## Minimum direct gap, formation energy and mean nearest-neighbour distance of crystals that contain scandium

For 16 crystals that contain scandium, the table gives minimum direct gap, formation energy and mean nearest-neighbour distance. The values come from r2SCAN+rVV10 calculations that I run in the unnamed plane-wave code.

```json
[
  {"crystal": "ScGe2SbTe5", "structure": "P3m1", "minimum direct gap (eV)": 0.4, "formation energy (eV/atom)": -0.44, "mean nearest-neighbour distance (Å)": 2.9184},
  {"crystal": "ScInTe3", "structure": "Cmc2_1", "minimum direct gap (eV)": 0.8, "formation energy (eV/atom)": -0.92, "mean nearest-neighbour distance (Å)": 2.8069},
  {"crystal": "YScInN3", "structure": "I4mm", "minimum direct gap (eV)": 1.0, "formation energy (eV/atom)": -1.39, "mean nearest-neighbour distance (Å)": 2.2647},
  {"crystal": "MgSc2Se4", "structure": "R-3m", "minimum direct gap (eV)": 2.2, "formation energy (eV/atom)": -1.58, "mean nearest-neighbour distance (Å)": 2.5431},
  {"crystal": "YSc4GaN6", "structure": "Cmmm", "minimum direct gap (eV)": 0.7, "formation energy (eV/atom)": -1.80, "mean nearest-neighbour distance (Å)": 2.2212},
  {"crystal": "Sc4InN5", "structure": "C2/m", "minimum direct gap (eV)": 1.7, "formation energy (eV/atom)": -1.80, "mean nearest-neighbour distance (Å)": 2.2217},
  {"crystal": "Sc4GaN5", "structure": "Immm", "minimum direct gap (eV)": 1.2, "formation energy (eV/atom)": -1.83, "mean nearest-neighbour distance (Å)": 2.1986},
  {"crystal": "Sc6InN7", "structure": "C2/m", "minimum direct gap (eV)": 1.3, "formation energy (eV/atom)": -1.93, "mean nearest-neighbour distance (Å)": 2.2270},
  {"crystal": "Sc6GaN7", "structure": "C2/m", "minimum direct gap (eV)": 1.2, "formation energy (eV/atom)": -1.96, "mean nearest-neighbour distance (Å)": 2.2114},
  {"crystal": "ScIn3O6", "structure": "R3", "minimum direct gap (eV)": 2.9, "formation energy (eV/atom)": -2.38, "mean nearest-neighbour distance (Å)": 2.0987},
  {"crystal": "ScTaPb2O6", "structure": "Amm2", "minimum direct gap (eV)": 3.3, "formation energy (eV/atom)": -2.64, "mean nearest-neighbour distance (Å)": 2.0386},
  {"crystal": "ScBO3", "structure": "R-3c", "minimum direct gap (eV)": 4.8, "formation energy (eV/atom)": -3.33, "mean nearest-neighbour distance (Å)": 1.5260},
  {"crystal": "LaSc2GaO6", "structure": "R3", "minimum direct gap (eV)": 4.9, "formation energy (eV/atom)": -3.40, "mean nearest-neighbour distance (Å)": 2.0436},
  {"crystal": "ScTaO4", "structure": "Pc", "minimum direct gap (eV)": 3.6, "formation energy (eV/atom)": -3.52, "mean nearest-neighbour distance (Å)": 1.9913},
  {"crystal": "Ba2ScTaO6", "structure": "Fm-3m", "minimum direct gap (eV)": 3.6, "formation energy (eV/atom)": -3.58, "mean nearest-neighbour distance (Å)": 2.1880},
  {"crystal": "Sc2O3", "structure": "R-3", "minimum direct gap (eV)": 4.7, "formation energy (eV/atom)": -3.83, "mean nearest-neighbour distance (Å)": 2.0531}
]
```

As a rule, though not a strict one, a crystal with a larger minimum direct gap has a lower formation energy. Compare MgSc2Se4 with Sc6GaN7. The minimum direct gap is 2.2 eV for MgSc2Se4 and 1.2 eV for Sc6GaN7. The formation energy is -1.58 eV/atom and -1.96 eV/atom. So MgSc2Se4 has the larger minimum direct gap and yet the higher formation energy. ScBO3 and Ba2ScTaO6 break the trend too: ScBO3 has the larger minimum direct gap (4.8 eV against 3.6 eV), yet its formation energy of -3.33 eV/atom is higher than the -3.58 eV/atom of Ba2ScTaO6. LaSc2GaO6 has the largest minimum direct gap in the table, 4.9 eV, and ScGe2SbTe5 the smallest, 0.4 eV. The mean minimum direct gap is 4.0 eV among the crystals that contain oxygen (there are 7) and 1.2 eV among the others. Calculations of this kind cannot show that all of these crystals can be made. Some of them exist only on paper.